# Volume per atom and net spin moment per atom outside the frozen 4f shells of crystals of four elements

The table below lists the volume per atom and net spin moment per atom outside the frozen 4f shells of 9 crystals of four elements. All values were calculated with PBE in VASP.

```
crystal	structure	volume per atom (Å³)	net moment per atom, without frozen 4f (μB)
NdCo6Si5Sb	P-6m2	13.41	0.000
Sm3Fe9SiGe9	Cm	15.46	0.712
NdAl2GaNi2	Cmcm	16.72	0.000
Tm2V6Mn2Fe9	R-3m	13.40	0.426
DyMn2CoGe2	P6/mmm	15.78	0.866
PrCoNi3C	P6/mmm	12.87	0.000
SmTiVFe10	Imm2	13.25	1.278
Tm2CrFeB4	Pmmn	12.56	0.062
Er4NiBiSb8	C2/m	26.34	0.000
```

The volume per atom does not follow the net spin moment per atom outside the frozen 4f shells in any clear way for the crystals listed here. Of all crystals in the table, Er4NiBiSb8 has the largest volume per atom, 26.34 Å³, while Tm2CrFeB4 has the smallest volume per atom, 12.56 Å³. A mean volume per atom of 18.64 Å³ is found for the 3 crystals that contain nickel, and one of 13.98 Å³ for all the others. With PBE, the volume is usually overestimated slightly. As a result, the density is usually slightly too low.